### Worked example with crystals that contain oxygen and their volume per atom and density

For this exercise we took 10 crystals that contain oxygen and calculated their volume per atom and density with PBE+D4, using the unnamed plane-wave code. The results are in the table. The column with the mean atomic mass was taken from the formulas, not from the calculations.

| crystal | structure | volume per atom (Å³) | mean atomic mass (u) | density (g/cm³) |
|---|---|---|---|---|
| Hf2Pd2Se2Br2O3 | P1 | 19.85 | 85.1 | 7.12 |
| EuO | rock salt | 15.77 | 84.0 | 8.84 |
| HfIn4SiO6 | C2 | 15.23 | 63.5 | 6.92 |
| KTaO3 | cubic perovskite | 12.90 | 53.6 | 6.90 |
| SnO2 | Pa-3 | 11.30 | 50.2 | 7.38 |
| CoO | rock salt | 9.39 | 37.5 | 6.63 |
| CoO | WC type | 9.26 | 37.5 | 6.72 |
| FeO | rock salt | 9.84 | 35.9 | 6.06 |
| TiO2 | rutile | 10.45 | 26.6 | 4.23 |
| SiO2 | I4/mmm | 17.79 | 20.0 | 1.87 |

The mean atomic mass and the density tended to move together. Crystals whose mean atomic mass was higher mostly had a density that was higher. Not all crystals followed this. Compared with SnO2, HfIn4SiO6 had a higher mean atomic mass, 63.5 u against 50.2 u, and still a lower density, 6.92 g/cm³ against 7.38 g/cm³. HfIn4SiO6 turned out less dense than SnO2 even though its atoms were heavier. This was because the volume per atom of HfIn4SiO6 was 15.23 Å³, compared with 11.30 Å³ for SnO2. Since density equals mean atomic mass over volume per atom, the larger volume outweighed the higher mass. Looking down the density column, we found the largest value for EuO (8.84 g/cm³) and the smallest for SiO2 (1.87 g/cm³).